The following table covers 11 crystals of space group Cmmm. The formation energy, density and mean nearest-neighbour distance given there were calculated in SIESTA with PW91.

```
crystal     formation energy (eV/atom)  density (g/cm³)  mean nearest-neighbour distance (Å)
Re2MoO9                         −1.847            5.681                                 1.88
TaW2O8                          −2.366            8.593                                 1.95
YAl3N4                          −1.394            4.577                                 2.10
VPF                             −1.281            3.732                                 2.15
YAlIn2N4                        −0.714            6.667                                 2.23
Sr3ZrHf2O9                      −3.458            6.587                                 2.24
TaPF                            −1.098            7.731                                 2.30
YIn3N4                          −0.442            7.403                                 2.37
NiRu3Si8                        −0.246            5.404                                 2.40
Ni3Pd                            0.073            9.754                                 2.56
Ni3Pt                           −0.028           12.548                                 2.58
```

Crystals with a higher formation energy tend, on the whole, to have a larger mean nearest-neighbour distance as well. For YAl3N4 and Sr3ZrHf2O9 the tendency is reversed. The formation energy is −1.394 eV/atom for YAl3N4 and −3.458 eV/atom for Sr3ZrHf2O9, while the mean nearest-neighbour distance is 2.10 Å and 2.24 Å, so that the mean nearest-neighbour distance of YAl3N4 is smaller despite its higher formation energy. Of the crystals in the table, Ni3Pt has the largest mean nearest-neighbour distance, at 2.58 Å, and Re2MoO9 has the smallest mean nearest-neighbour distance, at 1.88 Å.